### Point defects in crystals that contain phosphorus, distance to the site's neighbours, change in volume per atom and maximum gap near the Fermi level

Below are 8 point defects in crystals that contain phosphorus with their distance to the site's neighbours, change in volume per atom and maximum gap near the Fermi level. I computed every value in VASP at the SCAN level.

| crystal | crystal structure | defect | mean distance to neighbours (Å) | change in volume (%) | max. gap near the Fermi level (eV) |
|---|---|---|---|---|---|
| Al5InP6 | C222 | Te-doped, cell of 24 atoms | 2.707 | 2.5 | 1.69 |
| MgGeP2 | I-42d | Li-doped, cell of 32 atoms | 2.475 | -0.6 | 1.61 |
| Al4Sb3P | Cm | 16.7% Te | 2.733 | 0.2 | 0.80 |
| B2PN | P-4m2 | 25% S | 1.916 | -0.6 | 0.77 |
| GaP | zinc blende | 12.5% Bi | 2.563 | 6.0 | 0.71 |
| AlInAsP | P3m1 | Pb-doped, cell of 36 atoms | 2.751 | 2.3 | 0.61 |
| In5AsP4 | R3m | S-doped, cell of 40 atoms | 2.654 | 0.9 | 0.51 |
| AlGa5As4P2 | Pm | 25% Ge | 2.449 | 0.2 | 0.32 |

I could not find a clear link between the maximum gap near the Fermi level and the distance to the site's neighbours in these data.